Calculations with PET-OMat-S in UPET 0.3.1 supplied the minimum optical phonon frequency and transverse speed of sound shown below for 8 crystals of space group Amm2 that contain arsenic.

| crystal | min. optical phonon at Γ (cm⁻¹) | transverse speed of sound (km/s) |
|---|---|---|
| AlIn3BiAs3 | 18 | 2.0 |
| Zn3GaNi3As | 32 | 1.9 |
| Ga3InSb2As2 | 34 | 2.3 |
| In8As5P3 | 46 | 2.3 |
| Mg6SnAs | 47 | 1.9 |
| Ga4SbAsP2 | 47 | 2.9 |
| Al4SbAs3 | 52 | 3.1 |
| Al4AsP3 | 82 | 4.1 |

On the whole, the minimum optical phonon frequency is higher where the transverse speed of sound is higher. One exception is Ga3InSb2As2: its transverse speed of sound of 2.3 km/s is higher than the 1.9 km/s of Mg6SnAs, but its minimum optical phonon frequency, 34 cm⁻¹, is lower than that of Mg6SnAs, 47 cm⁻¹.

A mean minimum optical phonon frequency of 58 cm⁻¹ is found for the 3 crystals that contain phosphorus, and one of 37 cm⁻¹ for the remainder. No crystal in the table exceeds the minimum optical phonon frequency of Al4AsP3, which is 82 cm⁻¹, and none falls below that of AlIn3BiAs3, which is 18 cm⁻¹.